**A table of surface energy and mean nearest-neighbour distance for films that contain gold**

We begin with a table of 19 films that contain gold and their surface energy and mean nearest-neighbour distance. The values come from calculations with SevenNet-l3i5, carried out in SevenNet.

```
crystal         crystal structure    film  surface energy (J/m²)  mean nearest-neighbour distance (Å)
Ca6MgAu(100)                 C2/m   5.9 Å                    0.3                               3.1407
Ca3Au(010)                   Pnma   4.9 Å                    0.3                               3.0187
AuSn(10-10)             NiAs type  15.0 Å                    0.3                               2.8632
Mg3Au(0001)              P6_3/mmc   4.2 Å                    0.7                               2.8492
AuPd(11-20)                  R-3m   8.6 Å                    1.3                               2.7862
VAu4(110)                    I4/m   4.6 Å                    0.8                               2.7595
InCuAu(001)                  Cmcm   4.5 Å                    0.7                               2.7414
AuPdSn2(10-10)              P-3m1   7.3 Å                    0.5                               2.7378
CuAu3Sn4(100)                C2/m  16.1 Å                    0.6                               2.7192
TiAu(110)                    Pmma   6.1 Å                    1.2                               2.7144
CuAu4(10-11)                 R-3m   5.0 Å                    0.9                               2.7015
CuAuSn2(11-20)              P-3m1   6.3 Å                    0.6                               2.6847
Ga2InAu2(0001)           P6_3/mmc  19.3 Å                    0.6                               2.6734
Cu3Au(111)             Cu3Au type   4.3 Å                    1.1                               2.6234
CoAuAs2(11-20)              P-3m1   3.8 Å                    0.6                               2.3840
BeAu(001)                   P2_13   4.7 Å                    0.9                               2.2136
BaAu2PbO4(010)               C2/m   9.5 Å                    0.3                               2.1146
InAu3O2(0001)                R-3m  13.5 Å                    0.1                               2.0877
AuO(110)                   P2_1/c  10.9 Å                    0.6                               2.0326
```

In this table the surface energy and the mean nearest-neighbour distance show no clear relation to each other. Among the crystals in the table, Ca6MgAu(100) has the largest mean nearest-neighbour distance (3.1407 Å), and AuO(110) has the smallest mean nearest-neighbour distance (2.0326 Å).